Crystals that contain aluminium: densities

The densities given here for 8 crystals that contain aluminium are calculated values (PBEsol, GPAW 26.7.0). The mean atomic mass in the table is determined by the composition alone and is not an output of the calculations.

```
crystal,structure,mean atomic mass (u),density (g/cm³)
Al5Cu4Rh3,Cmm2,58.2,7.090
AlGa2InSb4,P222,96.0,6.705
AlInAs2,P-3m1,72.9,5.913
AlBiS3,R3c,66.4,5.258
Ti6AlGaC2,P4/mmm,40.8,4.800
Al2MoB2,Imm2,34.3,4.603
Al2B3As3P2,Cm,37.3,3.882
Al2O3,R3m,20.4,3.681
```

Al5Cu4Rh3 has the highest density of all entries, 7.090 g/cm³, while Al2O3 has the lowest density, 3.681 g/cm³. A higher density is mostly accompanied by a higher mean atomic mass in this table. Al5Cu4Rh3 and AlInAs2 do not follow this trend. Al5Cu4Rh3 has the higher density (7.090 g/cm³ against 5.913 g/cm³), but its mean atomic mass is lower (58.2 u against 72.9 u). The volume per atom is 20.5 Å³ for AlInAs2 and 13.6 Å³ for Al5Cu4Rh3. This difference outweighs the higher mean atomic mass of AlInAs2, which is therefore the less dense of the two.